The minimum direct gap and mean nearest-neighbour distance of 12 films with (100) faces that contain oxygen were calculated with LDA, using the unnamed code, and are collected in the table.

| crystal | crystal structure | film | minimum direct gap (eV) | mean nearest-neighbour distance (Å) |
|---|---|---|---|---|
| SiO2(100) | rutile | 8.4 Å | 4.8 | 1.72 |
| HfO2(100) | P4_2/nmc | 3.6 Å | 3.9 | 1.96 |
| SiGeN2O(100) | P2_1 | 19.1 Å | 3.3 | 1.68 |
| Sr2HfSnO6(100) | I4/m | 5.6 Å | 3.1 | 2.06 |
| Sr2ZrTiO6(100) | I4/m | 11.1 Å | 3.1 | 2.03 |
| TiO2(100) | C2/m | 11.5 Å | 3.0 | 1.83 |
| ZrSi3O8(100) | Cmmm | 8.9 Å | 2.0 | 1.76 |
| CeO2(100) | I4_1/amd | 6.4 Å | 1.7 | 2.12 |
| BaBiClO2(100) | Cmcm | 8.7 Å | 1.7 | 2.39 |
| ZrTi3O8(100) | Cmmm | 9.7 Å | 1.6 | 1.88 |
| Bi2SeO2(100) | I4/mmm | 7.7 Å | 1.5 | 2.29 |
| YBiTeO2(100) | I4mm | 7.8 Å | 1.2 | 2.33 |

The largest minimum direct gap belongs to SiO2(100) (4.8 eV) and the smallest to YBiTeO2(100) (1.2 eV). There is a general tendency for the mean nearest-neighbour distance to decrease as the minimum direct gap increases.

HfO2(100) and ZrSi3O8(100) go against this: HfO2(100) has the larger minimum direct gap (3.9 eV against 2.0 eV), yet its mean nearest-neighbour distance is larger (1.96 Å against 1.76 Å). The tendency also fails for Sr2HfSnO6(100) and ZrTi3O8(100). Although Sr2HfSnO6(100) has the larger minimum direct gap of the two (3.1 eV, against 1.6 eV for ZrTi3O8(100)), its mean nearest-neighbour distance is larger: 2.06 Å as opposed to 1.88 Å. Averaged over the 3 crystals that contain bismuth, the minimum direct gap is 1.5 eV, against 2.9 eV for the rest.